## Change in volume per atom and distance to the site's neighbours across point defects in crystals that contain tin

This table covers 9 point defects in crystals that contain tin. Its columns give the change in volume per atom and distance to the site's neighbours, computed with rigid-ion Morse using LAMMPS.

```
crystal     crystal structure                      defect  change in volume (%)  mean distance to neighbours (Å)
SnO2                 P4_2/mnm  Si-doped, cell of 24 atoms                 −3.86                             1.89
MnSnO3                    R3c  Ge-doped, cell of 40 atoms                 −1.86                             1.93
Ca2SnO4                  Pbam  Ge-doped, cell of 56 atoms                 −1.13                             1.94
Zn2GeSnO6                  R3  Si-doped, cell of 40 atoms                 −0.81                             1.86
Ba3ZrSn2O9             P4/mmm  Sr-doped, cell of 30 atoms                 −0.57                             2.92
CaSnO3       cubic perovskite  Sr-doped, cell of 40 atoms                  0.51                             2.86
ZnSi2SnO7                  C2  Ge-doped, cell of 33 atoms                  0.94                             1.72
Zn2SiSnO6              P2_1/c  Ge-doped, cell of 40 atoms                  1.01                             1.89
TiSnO4                   Cmmm  Zr-doped, cell of 24 atoms                  2.84                             2.08
```

Put the distance to the site's neighbours next to the change in volume per atom. No clear pattern shows up in this set. Sr-doped Ba3ZrSn2O9 has the largest distance to the site's neighbours here, 2.92 Å. Ge-doped ZnSi2SnO7 has the smallest, 1.72 Å.